Listed below are the band gap, ionisation energy and electron affinity of 14 single layers. None of the values is taken from experiment: each was calculated with HSEsol, with VASP used for the runs. The calculations were performed on structures previously relaxed with rev-vdW-DF2.

```
crystal	band gap (eV)	ionisation energy (eV)	electron affinity (eV)
SnSe	1.351	4.7	3.3
PbSe	1.762	4.9	3.1
Si3H	1.470	5.0	3.6
BAs	1.180	5.3	4.1
MoTe2	1.650	5.3	3.6
BP	1.343	5.4	4.1
MgIn2Se4	1.569	6.0	4.4
TlAuI4	1.378	6.6	5.3
P	2.717	6.7	4.0
BiIO	2.228	7.0	4.7
CrBr3	3.018	7.5	4.5
NiSnBr6	2.768	7.7	5.0
ScFeCl6	3.071	8.8	5.8
MoO3	2.866	9.6	6.8
```

The largest electron affinity in the table is found for MoO3, at 6.8 eV, and the smallest electron affinity for PbSe, at 3.1 eV. On the whole, a larger electron affinity is accompanied by a higher ionisation energy, though some exceptions occur. If TlAuI4 is compared with CrBr3, the tendency is seen to be reversed. The electron affinity of TlAuI4 (5.3 eV) is larger than that of CrBr3 (4.5 eV), whereas its ionisation energy (6.6 eV) is lower than that of CrBr3 (7.5 eV). For the 3 crystals that contain selenium, the electron affinity averages 3.6 eV. The remaining crystals average 4.7 eV.